Calculated values of density of states near the Fermi level and substitution energy for 11 point defects in crystals that contain silicon follow. Method: PBEsol. Program: Quantum ESPRESSO.

```
crystal	crystal structure	defect	DOS within 0.4 eV of the Fermi level (states/eV per atom)	substitution energy (eV)
Ti2SiGe	Pmmm	Ga-doped, cell of 32 atoms	0.627	0.1
TiTaSi2	Immm	Nb-doped, cell of 32 atoms	0.497	0.6
CoSi2	I4/mmm	Zn-doped, +1% biaxial strain in the (001) plane, cell of 24 atoms	0.423	1.4
TaNbSi2	Pmm2	W-doped, cell of 32 atoms	0.415	0.6
Pd2Si	I4/mmm	Pt-doped, +1.5% biaxial strain in the (001) plane, cell of 24 atoms	0.410	-0.2
LaIrSi3	I4mm	Ge-doped, cell of 25 atoms	0.315	0.2
WSiGe	I4mm	Hf-doped, cell of 27 atoms	0.245	-0.5
CoNi3Si8	Cmmm	Ru-doped, cell of 24 atoms	0.221	0.3
Pt2MoSi3	Pmc2_1	Zn-doped, cell of 24 atoms	0.217	0.9
SnGeSiC	P3m1	Sb-doped, cell of 36 atoms	0.145	1.3
SiGeSn	P3m1	Al-doped, cell of 24 atoms	0.134	0.2
```

For Ga-doped Ti2SiGe the density of states near the Fermi level is 0.627 states/eV per atom, the highest density of states near the Fermi level listed. For Al-doped SiGeSn it is 0.134 states/eV per atom, the lowest density of states near the Fermi level listed. The substitution energy and the density of states near the Fermi level show no consistent connection here.